**Point defects in crystals that contain silicon: calculated defect formation energy and outward shift of the neighbours**

For 20 point defects in crystals that contain silicon, the table reports defect formation energy and outward shift of the neighbours as obtained from calculations with PET-OMat-S+D3(BJ). These calculations were carried out in UPET.

| crystal | crystal structure | defect | defect formation energy (eV) | mean outward shift of neighbours (Å) |
|---|---|---|---|---|
| SiGe3O8 | P2/m | Si-on-Ge antisite (site 1 of 2), cell of 48 atoms | -2.87 | -0.079 |
| SiSnC2 | P3m1 | Sn-on-Si antisite (site 3 of 3), cell of 36 atoms | 1.27 | 0.213 |
| ZrBeSi | Cmcm | Be-on-Si antisite, +0.75% biaxial strain in the (10-10) plane, cell of 24 atoms | 1.59 | -0.067 |
| Si6GeC5 | P31m | Si-on-C antisite (site 2 of 2), cell of 36 atoms | 1.87 | 0.265 |
| SiSe2 | P2_1/c | Si vacancy (site 2 of 2), cell of 23 atoms | 1.96 | -0.189 |
| Si5GeN8 | I-4 | Ge-on-Si antisite (site 2 of 2), cell of 28 atoms | 2.30 | 0.092 |
| Si3Ge3N8 | R3 | Ge-on-Si antisite, cell of 28 atoms | 2.34 | 0.094 |
| BaSi2 | P4_332 | Ba vacancy, cell of 47 atoms | 2.68 | -0.013 |
| ZnSiAs2 | I-42d | Si vacancy, −1% biaxial strain in the (001) plane, cell of 31 atoms | 2.89 | -0.416 |
| SiGe5N8 | Pm | N vacancy (site 1 of 8), cell of 27 atoms | 3.18 | -0.058 |
| Si4PbC5 | I-4 | C vacancy (4-fold site), cell of 29 atoms | 3.73 | 0.054 |
| TiSiN2O | Cc | N vacancy (next to 2 Si and 1 Ti), cell of 29 atoms | 4.00 | -0.166 |
| ZrSiS | P4/nmm | S vacancy, cell of 23 atoms | 4.04 | 0.032 |
| MgSiP2 | I-42d | Si vacancy, cell of 31 atoms | 4.12 | -0.516 |
| Si7SnC8 | Pm | C-on-Si antisite (site 5 of 7), cell of 32 atoms | 4.34 | -0.185 |
| Si3SnC4 | P3m1 | Si vacancy (site 2 of 3), −1.5% biaxial strain in the (0001) plane, cell of 31 atoms | 7.25 | 0.118 |
| Mg2SiSnN4 | I-4 | Sn vacancy, cell of 31 atoms | 7.82 | 0.205 |
| SiGe3Sn2N8 | R3m | Sn vacancy (4-fold site), cell of 27 atoms | 8.11 | 0.022 |
| HfSiGe2Sn4O16 | Fmmm | Sn vacancy (site 2 of 2), cell of 23 atoms | 11.55 | 0.020 |
| SiO2 | Fddd | Si vacancy, cell of 35 atoms | 15.95 | -0.171 |

The outward shift of the neighbours and the defect formation energy do not appear to be related in any clear way in these data.

Each defect is taken as neutral. Its energy is defined for atoms exchanged with the pure elements.